For 13 crystals of space group R3m, the table gives the estimated Vickers hardness and minimum optical phonon frequency as calculated with PET-OMat-S using UPET.

```
crystal       estimated Vickers hardness (GPa)  min. optical phonon at Γ (cm⁻¹)
AlIn6Sb5As2                               2.95                               19
GaIn4Sb3P2                                3.32                               25
Al4Ga3Sb5As2                              4.41                               28
Ga5Sb4P                                   4.45                               34
Al4As2PN                                  4.79                               56
Ga3InBAs5                                 5.29                               35
Ga5SbAs4                                  5.37                               38
Al2B3Sb5                                  5.50                               36
Al2Ga3SbAs4                               5.50                               40
Al7As5P2                                  6.25                               42
Ga5As2P3                                  6.67                               47
Ga5AsP4                                   7.12                               51
B5SbAs3P                                 16.57                               82
```

The minimum optical phonon frequency ranges from 19 cm⁻¹ for AlIn6Sb5As2 to 82 cm⁻¹ for B5SbAs3P. The estimated Vickers hardness and the minimum optical phonon frequency mostly rise together across the table. Al2B3Sb5 has a higher estimated Vickers hardness than Al4As2PN (5.50 GPa against 4.79 GPa). Its minimum optical phonon frequency, at 36 cm⁻¹, is nevertheless lower than the 56 cm⁻¹ of Al4As2PN. Averaged over the 3 crystals that contain indium, the minimum optical phonon frequency is 26 cm⁻¹, against 45 cm⁻¹ for the rest.